## Computed minimum optical phonon frequency and density of states near the Fermi level of crystals of space group P4/mmm that contain tungsten

Below are the minimum optical phonon frequency and density of states near the Fermi level of 18 crystals of space group P4/mmm that contain tungsten. All values were calculated at the r2SCAN level with the unnamed plane-wave code.

\begin{tabular}{lrr}
\hline
crystal & min. optical phonon at Γ (cm⁻¹) & DOS within 0.2 eV of the Fermi level (states/eV per atom) \\
\hline
Ru2WMo & 119 & 0.984 \\
TaRhW2 & 100 & 0.884 \\
NiW & 173 & 0.862 \\
AgIr2W & 97 & 0.735 \\
Ta2PtW & 43 & 0.733 \\
TaNbW2 & 143 & 0.684 \\
Al5RhWMo & 88 & 0.678 \\
TiAl2W & 119 & 0.638 \\
Ta3Ru2W & 82 & 0.606 \\
Al6CuW & 52 & 0.580 \\
TaAl6W & 108 & 0.399 \\
NbAl6W & 126 & 0.389 \\
AlCo2W & 155 & 0.358 \\
TaAl5CuW & 41 & 0.356 \\
Ta2RuW & 100 & 0.353 \\
TaWGe4 & 121 & 0.262 \\
TiAl6W & 138 & 0.256 \\
AlCu2W & 131 & 0.233 \\
\hline
\end{tabular}

I see no clear relation between the density of states near the Fermi level and the minimum optical phonon frequency in this table.